The table below covers 9 crystals that contain antimony and gives the minimum optical phonon frequency, bulk modulus and Young's modulus of each. PBEsol calculations in VASP supply every value.

| crystal | structure | min. optical phonon at Γ (cm⁻¹) | bulk modulus (GPa) | Young's modulus (GPa) |
|---|---|---|---|---|
| InB4Sb4P | I-4 | 86.35 | 94.7 | 165 |
| Al4SbP3 | R3m | 51.77 | 74.2 | 96 |
| Al8SbAs7 | Pm | 52.32 | 69.2 | 93 |
| Al4SbAs3 | P3m1 | 44.11 | 66.0 | 88 |
| AgSbTe2 | R-3m | 74.83 | 61.0 | 58 |
| Al3InSb2As2 | Pmm2 | 45.41 | 58.2 | 77 |
| In4SbP3 | R3m | 29.74 | 57.9 | 64 |
| AlGa2In3Sb6 | C222 | 41.71 | 46.7 | 62 |
| KNa2Sb | Heusler | 91.46 | 20.5 | 34 |

Crystals with a higher bulk modulus mostly have a higher Young's modulus as well. Compare AgSbTe2 with In4SbP3: AgSbTe2 has a higher bulk modulus (61.0 GPa against 57.9 GPa), and still its Young's modulus is lower (58 GPa against 64 GPa). For the 3 crystals that contain phosphorus, the Young's modulus averages 108 GPa, compared with 69 GPa for the rest.